The table lists the shear modulus, bulk modulus, volume per atom and Poisson's ratio of 7 crystals that contain selenium, calculated with AM05 in VASP 6.6.1.

| crystal | structure | shear modulus (GPa) | bulk modulus (GPa) | volume per atom (Å³) | Poisson's ratio |
|---|---|---|---|---|---|
| Be4Se3O | P-43m | 65.6 | 95.3 | 14.0 | 0.22 |
| Se3S | Im-3m | 13.2 | 81.9 | 20.4 | 0.42 |
| Zn3Te2Se | P3m1 | 25.4 | 51.3 | 26.3 | 0.29 |
| SnSe | rock salt | 32.3 | 54.5 | 26.4 | 0.25 |
| Cd2SeS | P-4m2 | 17.5 | 54.0 | 26.7 | 0.35 |
| Hg2SeS | P-4m2 | 15.9 | 52.1 | 27.5 | 0.36 |
| HgSe | zinc blende | 15.3 | 48.0 | 29.3 | 0.36 |

The volume per atom ranges from 14.0 Å³ for Be4Se3O to 29.3 Å³ for HgSe. Crystals with a higher bulk modulus mostly have a smaller volume per atom. Cd2SeS and Zn3Te2Se run against this tendency. The bulk modulus is 54.0 GPa for Cd2SeS and 51.3 GPa for Zn3Te2Se, but the volume per atom of Cd2SeS, 26.7 Å³, is larger than that of Zn3Te2Se, 26.3 Å³.